**Calculated mean nearest-neighbour distance and density of crystals of three elements**

Calculated with MACE-MPA-0 in MACE, the mean nearest-neighbour distance and density of 11 crystals of three elements are collected in the table below. From the formula alone follows the mean atomic mass, which is therefore not a calculated quantity.

\begin{tabular}{lrrr}
\hline
crystal & mean nearest-neighbour distance (Å) & density (g/cm³) & mean atomic mass (u) \\
\hline
SrMn2As2 (P-3m1) & 2.57 & 5.351 & 69.5 \\
TlCu2Se2 (I4/mmm) & 2.67 & 7.473 & 97.9 \\
LiIn2Pt (Heusler) & 2.86 & 9.910 & 107.9 \\
Ru2SiC (P2\_1) & 2.08 & 8.149 & 60.6 \\
RbAlO2 (Pna2\_1) & 2.06 & 3.677 & 36.1 \\
MnCoAs2 (Pmn2\_1) & 2.37 & 7.674 & 65.9 \\
LaCo4Ni (Cmmm) & 2.50 & 8.225 & 72.2 \\
TiWC2 (P-6m2) & 2.06 & 8.841 & 63.9 \\
Y3ScO6 (R-3) & 2.17 & 4.670 & 40.8 \\
NaBiSe2 (R-3m) & 3.00 & 5.845 & 97.5 \\
TiTaC2 (P2/m) & 2.18 & 9.835 & 63.2 \\
\hline
\end{tabular}

Crystals with a larger mean nearest-neighbour distance mostly have a higher mean atomic mass as well. The tendency does not hold for Y3ScO6 and TiWC2. Of the two, Y3ScO6 has the larger mean nearest-neighbour distance (2.17 Å against 2.06 Å), while its mean atomic mass is lower: 40.8 u against 63.9 u.